Calculated band gaps for crystals that contain oxygen

The table below lists the band gaps of 16 crystals that contain oxygen, calculated with PBEsol+SOC in GPAW. Structural relaxation was done beforehand, with PBEsol. The mean atomic mass is not a result of the calculations. It follows directly from the chemical formula.

| crystal | structure | band gap (eV) | mean atomic mass (u) |
|---|---|---|---|
| LaLuO3 | P3m1 | 3.99 | 72 |
| NbWO4 | Cmmm | 0.00 | 57 |
| ZrHfO4 | I-4m2 | 3.96 | 56 |
| LaGaO3 | cubic perovskite | 3.31 | 51 |
| BaTiO3 | R3m | 2.22 | 47 |
| CaZn2CdO4 | Amm2 | 0.78 | 43 |
| ZrO2 | rutile | 3.55 | 41 |
| ZrO2 | I4_1/amd | 3.87 | 41 |
| ZrO2 | fluorite | 3.31 | 41 |
| ZrO2 | P4_2/nmc | 3.97 | 41 |
| ZnO | P6_3/mmc | 0.90 | 41 |
| KNbO3 | R3m | 2.09 | 36 |
| NaNbO3 | R3m | 2.20 | 33 |
| TiGeO4 | I-4m2 | 2.51 | 31 |
| LiNbO3 | R3m | 2.64 | 30 |
| MgO | rock salt | 4.66 | 20 |

MgO has the largest band gap in the table, at 4.66 eV, whereas the smallest band gap belongs to NbWO4, at 0.00 eV. The band gap and the mean atomic mass do not appear to be related in any clear way for these crystals.